# Crystals that contain oxygen, calculated elastic constant C11, shear modulus, band gap and elastic constant C13

Below are 13 crystals that contain oxygen with their elastic constant C11, shear modulus, band gap and elastic constant C13. All values were calculated with PBEsol using the unnamed code.

```
crystal    structure  C11 (GPa)  shear modulus (GPa)  band gap (eV)  C13 (GPa)
NbAlCO          P3m1        297                61.69            0.0      88.49
YBi2ClO4      P4/mmm        177                39.82            1.3      32.02
YTaSi2O8       I-4m2        405                98.46            3.5     137.72
Ba2NbBiO6     P4/mmm        252                61.59            0.0      51.27
GeO2        P4_12_12         42                23.43            3.4       9.02
Sc2AlGaO6      P-6m2        317                94.69            3.2     143.50
KBiO2           R-3m        145                39.79            0.9      43.06
ZrZnO3           R-3        289                38.84            4.0      99.69
CaAlAsO       P6_3mc        141                42.95            2.0      40.92
SiGeSn2O8      I-4m2        341                80.37            1.7     138.50
GeO2           I-42d         59                17.54            3.8      22.54
KAs4IO6       P6/mmm        145                15.87            2.5       8.44
Hf2TiSiO8      I-4m2        381                78.83            3.8     145.21
```

The highest elastic constant C11 in the table belongs to YTaSi2O8 (405 GPa), the lowest to GeO2 (P4_12_12) (42 GPa). As a rule, a higher elastic constant C13 goes with a higher elastic constant C11, though not in every case. Sc2AlGaO6 and YTaSi2O8 do not fit. The elastic constant C13 is higher for Sc2AlGaO6 (143.50 GPa against 137.72 GPa), while the elastic constant C11 of Sc2AlGaO6 is lower (317 GPa against 405 GPa). One more exception: for GeO2 (I-42d) the elastic constant C13 is higher than for KAs4IO6, 22.54 GPa compared with 8.44 GPa, but the elastic constant C11 is lower, 59 GPa compared with 145 GPa. With PBEsol, calculated band gaps tend to fall below measured values.